# Calculated maximum atomic spin moment, lattice parameter c and formation energy of crystals of space group I4_1/amd that contain arsenic

For this exercise, 7 crystals of space group I4_1/amd that contain arsenic were calculated with PBE in VASP 6.6.1, and the table gives their maximum atomic spin moment, lattice parameter c and formation energy. The mean atomic mass in the table is simply derived from the formula of each crystal.

| crystal | mean atomic mass (u) | max. spin moment of an atom (μB) | c (Å) | formation energy (eV/atom) |
|---|---|---|---|---|
| TaCo2As | 93.4 | 1.36 | 32.733 | -0.216 |
| LuNiCuAs | 93.0 | 0.00 | 33.675 | -0.584 |
| CrCuPdAs | 74.2 | 2.84 | 34.297 | -0.117 |
| ZrCoCuAs | 72.2 | 1.22 | 33.682 | -0.479 |
| MnCu2As | 64.2 | 3.38 | 33.284 | -0.060 |
| TiMnCuAs | 60.3 | 2.90 | 33.616 | -0.375 |
| TiMn2As | 58.2 | 0.01 | 31.569 | -0.497 |

As a rule, the formation energy and the maximum atomic spin moment rise together here, although the rule need not hold for every pair. A case that runs against it is TaCo2As, whose formation energy of -0.216 eV/atom exceeds the -0.375 eV/atom of TiMnCuAs, while its maximum atomic spin moment of 1.36 μB is smaller than the value for TiMnCuAs, 2.90 μB. The maximum atomic spin moment ranges from 0.00 μB for LuNiCuAs up to 3.38 μB for MnCu2As.